# A computational survey of densities of states near the Fermi level in crystals of space group Amm2

For 7 crystals of space group Amm2, the densities of states near the Fermi level were determined by calculation. The method was PBEsol and the code was FLEUR MaX-R8.1. The geometries used here were obtained from earlier relaxations with r2SCAN. Unlike the other columns, the mean atomic mass is determined by the formula and not by calculation.

| crystal | DOS within 0.2 eV of the Fermi level (states/eV per atom) | mean atomic mass (u) |
|---|---|---|
| Zn9Cd | 0.248 | 70.08 |
| TaWSi2Ge2 | 0.257 | 94.37 |
| La2Ag3Pt3 | 0.488 | 148.33 |
| La2Zn3Pt3 | 0.565 | 132.40 |
| Nb2VCN2 | 0.510 | 46.13 |
| NbW2CN2 | 0.322 | 83.44 |
| CoPd5Ge3 | 0.501 | 89.88 |

La2Zn3Pt3 shows the highest density of states near the Fermi level of the set (0.565 states/eV per atom). At the other end lies Zn9Cd, with 0.248 states/eV per atom. The mean atomic mass and the density of states near the Fermi level do not appear to be related in any systematic way here. Calculations of this sort leave open whether every crystal here can be made, and some remain purely theoretical.